We compute the mean nearest-neighbour distance, elastic constant C13 and elastic constant C44 of 9 crystals of three elements with LDA, using VASP 6.6.1, and collect the results in the table below.

```
crystal	mean nearest-neighbour distance (Å)	C13 (GPa)	C44 (GPa)
Cs2PdC2 (P-3m1)	2.18	12.4	4.4
LiAlTe2 (R-3m)	2.82	18.3	25.2
Al3Ga2As5 (R3m)	2.44	38.3	37.5
Al3InSb4 (P-4m2)	2.67	41.2	35.4
Si7PbC8 (P3m1)	1.89	62.0	127.5
Ba2Pt3O8 (R-3m)	2.09	95.7	20.5
TaNbC2 (P4/mmm)	2.21	115.3	199.4
NbSiC2 (P6_3mc)	1.94	134.0	64.1
TiSi2C3 (I-4m2)	1.90	145.0	66.7
```

The elastic constant C44 and the elastic constant C13 follow a common trend: where the elastic constant C44 is higher, the elastic constant C13 is usually higher too. Compared with Ba2Pt3O8, Al3Ga2As5 has a higher elastic constant C44 (37.5 GPa against 20.5 GPa), yet a lower elastic constant C13 (38.3 GPa against 95.7 GPa), contrary to the trend.

The 5 crystals that contain carbon have a mean elastic constant C44 of 92.4 GPa, and the remaining ones a mean elastic constant C44 of 29.6 GPa. The table spans elastic constant C44 values between 4.4 GPa, for Cs2PdC2, and 199.4 GPa, for TaNbC2.